With PBE in Quantum ESPRESSO 7.5, the effective electron mass, band gap and effective hole mass were calculated for 16 crystals of three elements. The table collects the results.

```
crystal              electron mass (mₑ)  band gap (eV)  hole mass (mₑ)
Ga3InP4 (R3m)                      0.08           0.87             0.2
Zn5CdO6 (Cm)                       0.10           0.45             0.3
AlGa5N6 (P31m)                     0.19           2.12             0.5
MgZn4O5 (R-3m)                     0.21           1.27             1.1
LiInO2 (Cmmm)                      0.29           1.41             1.1
Zn2Al2O5 (P6_3/mmc)                0.30           2.03             1.1
Si3SnC4 (R3m)                      0.31           0.58             0.6
BeAl2O4 (Pnma)                     0.42           6.13             1.2
CsLi3S2 (P-3m1)                    0.44           2.71             2.7
Al7InN8 (P3m1)                     0.46           1.43             0.8
Li6HgO4 (P4_2/nmc)                 0.54           1.84             2.1
Sc5InN6 (R32)                      0.57           1.19             0.6
LaHO (Fddd)                        0.57           2.25             1.2
La2PbO4 (Cmcm)                     0.64           2.74             1.2
VGaC2 (P6_3mc)                     0.79           0.44             0.5
Ta2PbO6 (R3)                       1.17           3.08             2.4
```

Of all entries, CsLi3S2 has the largest effective hole mass (2.7 mₑ) and Ga3InP4 the smallest (0.2 mₑ). As a tendency, band gap and effective hole mass rise together. Entries with a larger band gap generally show a larger effective hole mass. One exception is AlGa5N6: its band gap is larger than that of MgZn4O5 (2.12 eV against 1.27 eV), yet its effective hole mass is smaller, at 0.5 mₑ against 1.1 mₑ. A close match in band gap does not mean a close match in effective hole mass. CsLi3S2 has 2.71 eV and La2PbO4 2.74 eV, yet the effective hole mass is 2.7 mₑ for the one and 1.2 mₑ for the other. Of the entries, 3 contain lithium. Their mean effective hole mass is 2.0 mₑ, while the remaining crystals average 0.9 mₑ.